# Tellurium vacancies: maximum shift of a host atom, defect formation energy and outward shift of the neighbours

The maximum shift of a host atom, defect formation energy and outward shift of the neighbours of 9 tellurium vacancies are given in the table below. None of these values is measured: each was calculated with MACE-MPA-0+D3(BJ) in MACE.

| crystal | crystal structure | defect | max. shift of a host atom (Å) | defect formation energy (eV) | mean outward shift of neighbours (Å) |
|---|---|---|---|---|---|
| WMo3Te2Se6 | P3m1 | Te vacancy (site 2 of 2), cell of 35 atoms | 0.0 | 1.97 | 0.05 |
| WMoTe2S2 | P-6m2 | Te vacancy, cell of 23 atoms | 0.1 | 1.75 | −0.08 |
| W2TeSeS2 | P3m1 | Te vacancy, cell of 23 atoms | 0.1 | 1.16 | −0.11 |
| Sb4Te5Se | Cm | Te vacancy (site 1 of 5), cell of 29 atoms | 0.2 | 1.23 | −0.07 |
| Sb2Te2Se | R-3m | Te vacancy, cell of 34 atoms | 0.2 | 1.43 | −0.02 |
| Al2TeSe | – | Te vacancy, sheet, cell of 35 atoms | 0.6 | 1.78 | −0.46 |
| Zn2TeS | R3m | Te vacancy, cell of 27 atoms | 0.8 | 2.26 | −0.41 |
| TeO2 | P4_32_12 | Te vacancy, cell of 23 atoms | 1.0 | 1.51 | 0.33 |
| ThTe2I2 | C2/m | Te vacancy (site 2 of 2), cell of 29 atoms | 1.8 | 0.77 | −1.82 |

Looking at the defect formation energy, the two ends of the range are the Te vacancy in Zn2TeS at 2.26 eV and the Te vacancy in ThTe2I2 at 0.77 eV. In this table there is no clear relationship between the defect formation energy and the maximum shift of a host atom. The defects are neutral, and their energies are given for atoms exchanged with the pure elements.